## Net spin moment per atom and band gap on the k-point mesh across a set of crystals that contain manganese

We calculated the net spin moment per atom and band gap on the k-point mesh of 13 crystals that contain manganese with PBE+U, running the calculations in VASP 6.6.1. The table gathers the results. Gaps under 0.1 eV are given as zero. The mean atomic mass in the table is not a result of the calculations. It follows directly from the chemical formula.

```
crystal,structure,net moment per atom (μB),mean atomic mass (u),gap on the k-point mesh (eV)
MnSnF4,C2/c,0.0,41.6,3.4
KMn4SbO7,Cmc2_1,0.0,37.9,0.6
MnFeO2F2,Pmc2_1,0.2,30.1,0.1
LiV3Mn2O8,C2/m,1.0,28.4,1.1
RbMnSbO4,Pnma,0.0,46.6,1.4
BaGdMn4O7,Cmc2_1,0.5,48.2,0.0
Na2Mn3O7,P-1,0.8,26.9,1.5
LiMn4TlO10,Pm,0.8,36.9,0.2
Sr3MnIrO7,I4mm,0.3,51.8,0.0
Na5MnO4,Pmn2_1,0.4,23.4,1.5
MnSb2O5,Cmc2_1,0.0,47.3,0.0
Mn2Tl3F7,I4/mmm,0.0,71.3,3.2
BaScMnO4,Pnma,0.0,43.0,1.5
```

For mean atomic mass and band gap on the k-point mesh, this table shows no clear relation. The 3 crystals that contain fluorine have a mean band gap on the k-point mesh of 2.2 eV. For the others the mean is 0.8 eV. Even with nearly equal mean atomic mass, at 46.6 u for RbMnSbO4 and 47.3 u for MnSb2O5, the two crystals differ clearly in band gap on the k-point mesh, which is 1.4 eV and 0.0 eV.